### Crystals of space group P-3m1: density, formation energy, minimum direct gap and volume per atom

VASP calculations with PBE give the density, formation energy, minimum direct gap and volume per atom listed here for 9 crystals of space group P-3m1.

| crystal | density (g/cm³) | formation energy (eV/atom) | minimum direct gap (eV) | volume per atom (Å³) |
|---|---|---|---|---|
| BaSr2MgSi2O8 | 4.56 | -2.993 | 4.897 | 13.56 |
| CsNaI2 | 3.68 | -1.467 | 3.536 | 46.17 |
| Y3ScO6 | 4.55 | -3.393 | 3.363 | 14.88 |
| CsK2ScV2O8 | 3.45 | -2.595 | 3.167 | 16.72 |
| Ba3MgNb2O9 | 6.02 | -2.938 | 2.955 | 14.08 |
| Sr2H3I | 4.20 | -0.882 | 2.685 | 20.10 |
| Ca2NCl | 2.75 | -1.510 | 2.288 | 19.59 |
| Cs2PdC2 | 4.33 | -0.033 | 1.727 | 30.40 |
| Mg2CdAs2 | 4.57 | -0.379 | 0.194 | 22.60 |

A higher formation energy is mostly found in crystals whose volume per atom is larger. CsNaI2 does not fit this trend. Its volume per atom is larger than that of Mg2CdAs2 (46.17 Å³ against 22.60 Å³), yet its formation energy is lower (-1.467 eV/atom against -0.379 eV/atom).